**Calculated maximum gap near the Fermi level and change in volume per atom of boron-doped crystals**

For 9 boron-doped crystals I computed the maximum gap near the Fermi level and change in volume per atom with PBE in GPAW. The table gives the results.

```
crystal   crystal structure                     defect  max. gap near the Fermi level (eV)  change in volume (%)
SiGe2                  C2/m  B-doped, cell of 24 atoms                                0.32                -4.199
SiGe                     Cm  B-doped, cell of 24 atoms                                0.41                -3.696
SiGe5                 I-4m2  B-doped, cell of 30 atoms                                0.30                -2.909
Si7Ge3                  R3m  B-doped, cell of 30 atoms                                0.48                -2.894
YNbSi2O8                I-4  B-doped, cell of 24 atoms                                2.28                -2.090
ZnTe            zinc blende  B-doped, cell of 32 atoms                                0.96                -1.429
C                   diamond  B-doped, cell of 54 atoms                                3.89                 0.589
Si3GeO8                C2/m  B-doped, cell of 36 atoms                                3.28                 1.152
SiC                  P6_3mc  B-doped, cell of 32 atoms                                1.52                 1.371
```

- Crystals with a larger maximum gap near the Fermi level mostly have a larger change in volume per atom as well.
- This does not hold for B-doped C and B-doped SiC. With 3.89 eV against 1.52 eV, B-doped C has the larger maximum gap near the Fermi level, yet its change in volume per atom is smaller: 0.589 % against 1.371 %.
- At the top of the range in change in volume per atom is B-doped SiC with 1.371 %, at the bottom B-doped SiGe2 with -4.199 %.